# Computed minimum direct gaps in crystals that contain lead

For 10 crystals that contain lead I calculated the minimum direct gaps with revPBE, using FLEUR MaX-R8.1, and the following table sets out the results. I should add that the structures themselves were relaxed earlier with PBEsol, not with the method used for these values. The column with the mean atomic mass needs no calculation, since the formula already fixes it.

```
crystal            structure  mean atomic mass (u)  minimum direct gap (eV)
Hg2SnPb2S5               R3m                109.46                      0.6
HgPb2Te2S               P3m1                150.38                      0.7
Cd2SnPb2S5               R3m                 91.82                      0.7
PbTe               rock salt                167.40                      0.8
CdPbO2                P2_1/m                 87.90                      1.0
CsPbBr3     cubic perovskite                115.96                      1.6
SrTi2PbO6              Fm-3m                 48.65                      2.0
HfPbO3      cubic perovskite                 86.74                      2.5
SnPbO3      cubic perovskite                 74.78                      2.6
SrTiSnPbO6              P4mm                 55.74                      2.7
```

The minimum direct gap ranges from 0.6 eV for Hg2SnPb2S5 up to 2.7 eV for SrTiSnPbO6. If I compare two crystals from the table, the one with the larger minimum direct gap more often than not has the lower mean atomic mass. I would point to PbTe and Hg2SnPb2S5 as a case that goes against this. Although PbTe has the larger minimum direct gap (0.8 eV, compared with 0.6 eV), its mean atomic mass (167.40 u) is higher than that of Hg2SnPb2S5 (109.46 u). The mean minimum direct gap is 2.2 eV for the 5 crystals that contain oxygen and 0.9 eV for all others.